Listed are 13 point defects in crystals that contain arsenic with their maximum shift of a host atom and outward shift of the neighbours, as calculated in tblite 0.8.0 with GFN1-xTB.

```json
[
  {"crystal": "In2AsP", "crystal structure": "Pmm2", "defect": "As-on-In antisite (site 4 of 6), cell of 24 atoms", "max. shift of a host atom (Å)": 0.295, "mean outward shift of neighbours (Å)": -0.3},
  {"crystal": "AlGa5As6", "crystal structure": "P3m1", "defect": "Al-on-Ga antisite (site 3 of 5), cell of 36 atoms", "max. shift of a host atom (Å)": 0.072, "mean outward shift of neighbours (Å)": -0.1},
  {"crystal": "Al3As2P", "crystal structure": "I-4m2", "defect": "Al vacancy (next to 4 As), cell of 29 atoms", "max. shift of a host atom (Å)": 0.219, "mean outward shift of neighbours (Å)": -0.2},
  {"crystal": "Al5As4P", "crystal structure": "R3m", "defect": "P-on-As antisite (site 3 of 4), cell of 40 atoms", "max. shift of a host atom (Å)": 0.056, "mean outward shift of neighbours (Å)": -0.1},
  {"crystal": "GaB5As6", "crystal structure": "Cm", "defect": "Ga-on-B antisite (site 4 of 5), cell of 36 atoms", "max. shift of a host atom (Å)": 0.303, "mean outward shift of neighbours (Å)": 0.2},
  {"crystal": "BAs", "crystal structure": "zinc blende", "defect": "B-on-As antisite, cell of 54 atoms", "max. shift of a host atom (Å)": 0.241, "mean outward shift of neighbours (Å)": -0.2},
  {"crystal": "InAs", "crystal structure": "Imm2", "defect": "In vacancy, +2.25% biaxial strain in the (110) plane, cell of 31 atoms", "max. shift of a host atom (Å)": 0.858, "mean outward shift of neighbours (Å)": -0.3},
  {"crystal": "In6As5P", "crystal structure": "Cm", "defect": "In vacancy (site 6 of 6), cell of 23 atoms", "max. shift of a host atom (Å)": 0.309, "mean outward shift of neighbours (Å)": -0.2},
  {"crystal": "Al4GaAs5", "crystal structure": "Imm2", "defect": "As vacancy (next to 3 Al and 1 Ga), cell of 29 atoms", "max. shift of a host atom (Å)": 0.939, "mean outward shift of neighbours (Å)": -0.5},
  {"crystal": "Ga3AlAs4", "crystal structure": "R3m", "defect": "Al vacancy, cell of 31 atoms", "max. shift of a host atom (Å)": 0.143, "mean outward shift of neighbours (Å)": -0.1},
  {"crystal": "Ga4As3P", "crystal structure": "P-43m", "defect": "As-on-P antisite, cell of 32 atoms", "max. shift of a host atom (Å)": 0.044, "mean outward shift of neighbours (Å)": 0.0},
  {"crystal": "Al4SbAs2P", "crystal structure": "P-42m", "defect": "As vacancy, cell of 63 atoms", "max. shift of a host atom (Å)": 0.630, "mean outward shift of neighbours (Å)": -0.5},
  {"crystal": "Al3Ga2As5", "crystal structure": "R3m", "defect": "Al vacancy (site 3 of 3), cell of 29 atoms", "max. shift of a host atom (Å)": 0.255, "mean outward shift of neighbours (Å)": -0.1}
]
```

Where the maximum shift of a host atom was larger, the outward shift of the neighbours was mostly smaller. The Ga-on-B antisite in GaB5As6 and the Al vacancy in Al3As2P did not fit the tendency. The Ga-on-B antisite in GaB5As6 had the larger maximum shift of a host atom, 0.303 Å against 0.219 Å, and still the larger outward shift of the neighbours, 0.2 Å against −0.2 Å. Although the Ga-on-B antisite in GaB5As6 and the In vacancy in In6As5P were close in maximum shift of a host atom (0.303 Å, 0.309 Å), their outward shift of the neighbours was not: 0.2 Å for the Ga-on-B antisite in GaB5As6, −0.2 Å for the In vacancy in In6As5P.